Lattice parameter a and density for a set of crystals of space group P4/mmm that contain nitrogen

For this exercise we computed the lattice parameter a and density of 10 crystals of space group P4/mmm that contain nitrogen with PET-OMat-S+D3(BJ), using UPET, and collected the results in the following table. The column with the mean atomic mass is derived from the formula and does not come from the calculations.

| crystal | a (Å) | mean atomic mass (u) | density (g/cm³) |
|---|---|---|---|
| YSc2AlN4 | 3.2318 | 33 | 4.710 |
| ScInN2 | 3.2309 | 47 | 6.486 |
| YAl2InN4 | 3.2112 | 39 | 5.732 |
| Sc5InN6 | 3.1879 | 35 | 5.104 |
| Sc5GaN6 | 3.1535 | 32 | 4.758 |
| Sc2AlInN4 | 3.1471 | 36 | 5.420 |
| Sc5AlN6 | 3.1364 | 28 | 4.295 |
| ScAl2InN4 | 3.0849 | 34 | 5.410 |
| Al2GaInN4 | 3.0416 | 37 | 6.195 |
| GaAlN2 | 2.9264 | 31 | 5.840 |

On the whole, the mean atomic mass rises along with the density: where the density is higher, the mean atomic mass is usually higher too. Contrary to this tendency, GaAlN2 has a higher density than Sc5InN6 (5.840 g/cm³ against 5.104 g/cm³), while its mean atomic mass is lower (31 u against 35 u).

Although the atoms of Sc5InN6 are heavier, it is the less dense of the two, because they take up more room: 11.5 Å³ per atom against 8.9 Å³ for GaAlN2. Since density is the mean atomic mass divided by the volume per atom, this larger volume accounts for the result. If we split the table into the 6 crystals that contain indium and the remaining ones, the mean density is 5.724 g/cm³ for the first group and 4.901 g/cm³ for the second. The density is highest for ScInN2, at 6.486 g/cm³, and lowest for Sc5AlN6, at 4.295 g/cm³. A useful series is Sc5AlN6 4.295 g/cm³, Sc5GaN6 4.758 g/cm³, Sc5InN6 5.104 g/cm³. Only one element changes, moving down a group, and the density increases every time.